Crystals that contain cadmium: formation energy, effective electron mass and mean nearest-neighbour distance

Below are the formation energy, effective electron mass and mean nearest-neighbour distance of 12 crystals that contain cadmium. They were calculated, not measured. The method was PBEsol, and the program was the unnamed code.

| crystal | structure | formation energy (eV/atom) | electron mass (mₑ) | mean nearest-neighbour distance (Å) |
|---|---|---|---|---|
| Cd2As3P | C2 | −0.0513 | 0.229 | 2.433 |
| Al2GaCd3Sb3Te3 | Cm | −0.2321 | 0.051 | 2.687 |
| MnCdTeSe | Cm | −0.2688 | 0.131 | 2.555 |
| Zn2CdTe2Se | Cm | −0.4553 | 0.070 | 2.544 |
| MgCdHg3S5 | Imm2 | −0.5286 | 0.057 | 2.509 |
| BeCd5Se3S3 | P3m1 | −0.6045 | 0.101 | 2.456 |
| Zn3CdSe2S2 | R3m | −0.6930 | 0.114 | 2.380 |
| Mg4Cd4TeSe3S4 | Imm2 | −0.9048 | 0.162 | 2.519 |
| Mg2ZnCd2S5 | Imm2 | −0.9824 | 0.189 | 2.428 |
| ZnCdSn2O4 | Pmm2 | −1.1338 | 0.414 | 2.141 |
| CdSnO3 | R32 | −1.4555 | 0.152 | 2.110 |
| Mg5CdO6 | Cm | −2.3885 | 0.320 | 2.034 |

Crystals with a larger mean nearest-neighbour distance mostly have a higher formation energy as well. Zn2CdTe2Se and Cd2As3P go against this tendency. Zn2CdTe2Se has the larger mean nearest-neighbour distance, 2.544 Å against 2.433 Å. Yet its formation energy is lower, −0.4553 eV/atom against −0.0513 eV/atom.

The 3 crystals that contain oxygen have a mean formation energy of −1.6593 eV/atom. The others have a mean of −0.5245 eV/atom. No crystal in the table exceeds the formation energy of Cd2As3P, which is −0.0513 eV/atom. None falls below that of Mg5CdO6, which is −2.3885 eV/atom.